**Calculated formation energy, volume per atom and net spin moment per atom of crystals that contain aluminium**

For 8 crystals that contain aluminium, the formation energy, volume per atom and net spin moment per atom were obtained from HSE06 calculations in the unnamed code and are collected in the following table.

\begin{tabular}{lrrrr}
\hline
crystal & structure & formation energy (eV/atom) & volume per atom (Å³) & net moment per atom (μB) \\
\hline
AlNi2Cu3O6 & C2/m & -1.33 & 10.2 & 0.17 \\
AlFeAu2O4 & R-3m & -1.48 & 11.8 & 0.62 \\
Mn2AlAgO4 & I-42m & -1.91 & 13.0 & 1.25 \\
MnAlCdAgO4 & I-4 & -1.71 & 13.7 & 0.62 \\
Al2CoPd6 & Cm & -0.71 & 14.5 & 0.32 \\
Ba2Al3FeO8 & P3 & -2.89 & 15.3 & 0.36 \\
Ti2Al5Ag & Amm2 & -0.31 & 15.9 & 0.16 \\
Al4CoAs4Se & R3m & -0.65 & 22.9 & 0.30 \\
\hline
\end{tabular}

The net spin moment per atom ranges from 0.16 μB for Ti2Al5Ag to 1.25 μB for Mn2AlAgO4. A larger net spin moment per atom is generally accompanied by a lower formation energy, although the trend is not strict.

A deviation is observed for AlFeAu2O4 compared with Ba2Al3FeO8. Its net spin moment per atom is larger (0.62 μB against 0.36 μB), but its formation energy (-1.48 eV/atom) is higher than that of Ba2Al3FeO8 (-2.89 eV/atom). A mean net spin moment per atom of 0.60 μB is obtained for the 5 crystals that contain oxygen, and one of 0.26 μB for the remaining crystals. The synthesizability of these crystals cannot be inferred from calculations of this kind, and a number of them exist only on paper.